This section treats 7 films that contain cadmium. The table gives their density of states near the Fermi level, work function and surface energy, each computed with PBEsol in GPAW 26.7.0.

| crystal | crystal structure | film | DOS within 0.2 eV of the Fermi level (states/eV per atom) | work function (eV) | surface energy (J/m²) |
|---|---|---|---|---|---|
| CdCuS2(11-20) | P3m1 | 7.6 Å | 0.504 | 5.72 | 0.384 |
| CaCd3(111) | Cu3Au type | 10.5 Å | 0.600 | 3.36 | 0.574 |
| Mg2CdAu(110) | Heusler | 9.4 Å | 0.327 | 4.12 | 0.772 |
| CdAg3(0001) | P6_3/mmc | 4.8 Å | 0.359 | 4.58 | 0.893 |
| YCdPt(110) | I4mm | 5.2 Å | 0.799 | 3.55 | 0.987 |
| CdCoNiGe(110) | P4mm | 6.0 Å | 0.839 | 4.61 | 1.334 |
| ZrCd2(110) | I4/mmm | 6.6 Å | 0.965 | 3.99 | 1.358 |

In this table the work function and the density of states near the Fermi level show no clear relation. For CdAg3(0001) the work function is 4.58 eV, for CdCoNiGe(110) it is 4.61 eV, almost the same. The density of states near the Fermi level, in contrast, differs clearly: 0.359 states/eV per atom and 0.839 states/eV per atom. CdCuS2(11-20) shows the largest work function in the table (5.72 eV), while CaCd3(111) shows the smallest (3.36 eV).